## Computed band gaps for crystals of three elements

This entry records the band gaps of 11 crystals of three elements. The values came from LAK calculations run in VASP 6.6.1. The calculations started from structures already relaxed with PBE. The column for mean atomic mass came from the chemical formula alone, not from any calculation.

| crystal | mean atomic mass (u) | band gap (eV) |
|---|---|---|
| LaH3O3 (P6_3/m) | 27.13 | 4.10 |
| TiNiSi4 (F222) | 36.48 | 0.00 |
| Si6SnC (P-42m) | 37.40 | 0.18 |
| AlMoN2 (P6_3/mmc) | 37.74 | 0.00 |
| SnPS3 (P2_1/c) | 49.17 | 2.27 |
| HfTi3Si4 (Pmmm) | 54.30 | 0.00 |
| Ge3Pb2C5 (C2) | 69.23 | 1.36 |
| TaBiO4 (P-4m2) | 75.65 | 1.53 |
| Si3GeSn4 (Pm) | 78.97 | 0.00 |
| GaAlSb2 (R3m) | 85.06 | 0.73 |
| ZrHf3N2 (Amm2) | 109.12 | 0.00 |

The mean band gap was 0.04 eV among the 4 crystals that contain silicon and 1.43 eV among the rest. Comparing the mean atomic mass with the band gap gave no clear pattern for this set.